For 6 point defects in crystals that contain indium we calculated the distance to the site's neighbours, density of states near the Fermi level and change in volume per atom with r2SCAN in the unnamed plane-wave code, and the results are gathered in the table below.

```
crystal,crystal structure,defect,mean distance to neighbours (Å),DOS within 0.4 eV of the Fermi level (states/eV per atom),change in volume (%)
In2Ag,I4/mcm,25% Cd,3.01,0.364,2.4
GaIn4Sb5,R3m,5% Te,2.95,0.088,1.0
Ti2InC,P6_3/mmc,"Mg-doped, cell of 32 atoms",3.09,0.383,0.2
Nb3In,Pm-3n,"Ge-doped, cell of 32 atoms",2.87,1.194,-1.0
InCoCuSb,Pmn2_1,12.5% As,2.49,0.538,-1.2
InP,rock salt,12.5% Fe,2.57,0.509,-2.9
```

Of all the crystals in the table, Ge-doped Nb3In has the highest density of states near the Fermi level at 1.194 states/eV per atom, while GaIn4Sb5 with 5% Te has the lowest at 0.088 states/eV per atom. Sorting the table by density of states near the Fermi level shows the change in volume per atom mostly falling, so crystals with a higher density of states near the Fermi level usually have a smaller change in volume per atom. The tendency does not hold for Ge-doped Nb3In and InP with 12.5% Fe. Although the density of states near the Fermi level of Ge-doped Nb3In is higher (1.194 states/eV per atom against 0.509 states/eV per atom), its change in volume per atom is larger than that of InP with 12.5% Fe (−1.0 % against −2.9 %).